For 13 crystals of four elements I computed density of states near the Fermi level and Fermi velocity at the PBE level in CP2K. The table gives the values. The geometries had been relaxed with PBEsol before I ran these calculations. Unlike the other values, the mean atomic mass follows from the formula alone.

<table>
<tr><th>crystal</th><th>mean atomic mass (u)</th><th>DOS within 0.2 eV of the Fermi level (states/eV per atom)</th><th>mean Fermi velocity (×10⁵ m/s)</th></tr>
<tr><td>MnNiAgGe (F-43m)</td><td>73.5</td><td>0.44</td><td>4.85</td></tr>
<tr><td>ZrHfCN (P3m1)</td><td>73.9</td><td>0.30</td><td>5.29</td></tr>
<tr><td>ZnCdNF (P3m1)</td><td>52.7</td><td>0.20</td><td>2.86</td></tr>
<tr><td>NbAlAgRu (I-4m2)</td><td>82.2</td><td>0.98</td><td>3.31</td></tr>
<tr><td>HfTaSiC (R3m)</td><td>99.9</td><td>0.54</td><td>4.56</td></tr>
<tr><td>NbMoSiC (P3m1)</td><td>57.2</td><td>0.70</td><td>2.77</td></tr>
<tr><td>ZrHfCN (R3m)</td><td>73.9</td><td>0.23</td><td>8.68</td></tr>
<tr><td>TiTaCN (R3m)</td><td>63.7</td><td>0.33</td><td>6.86</td></tr>
<tr><td>CoNiCuRu (I-4m2)</td><td>70.6</td><td>1.38</td><td>2.09</td></tr>
<tr><td>TiAlNiRh (P4mm)</td><td>59.1</td><td>0.84</td><td>3.03</td></tr>
<tr><td>MnAgPtSn (F-43m)</td><td>119.1</td><td>0.36</td><td>6.51</td></tr>
<tr><td>CoNiPtW (Pmmm)</td><td>124.1</td><td>1.31</td><td>2.23</td></tr>
<tr><td>ZrHfCN (P4/mmm)</td><td>73.9</td><td>0.23</td><td>8.68</td></tr>
</table>

On the whole, a higher density of states near the Fermi level goes with a lower Fermi velocity in this table. An exception is MnAgPtSn: its density of states near the Fermi level (0.36 states/eV per atom) is higher than that of ZnCdNF (0.20 states/eV per atom), yet its Fermi velocity (6.51 ×10⁵ m/s) is higher than that of ZnCdNF (2.86 ×10⁵ m/s). I find the highest density of states near the Fermi level for CoNiCuRu (1.38 states/eV per atom) and the lowest for ZnCdNF (0.20 states/eV per atom). Among the entries, 4 crystals contain nickel. Their mean density of states near the Fermi level comes to 0.99 states/eV per atom, while the remaining crystals give 0.43 states/eV per atom.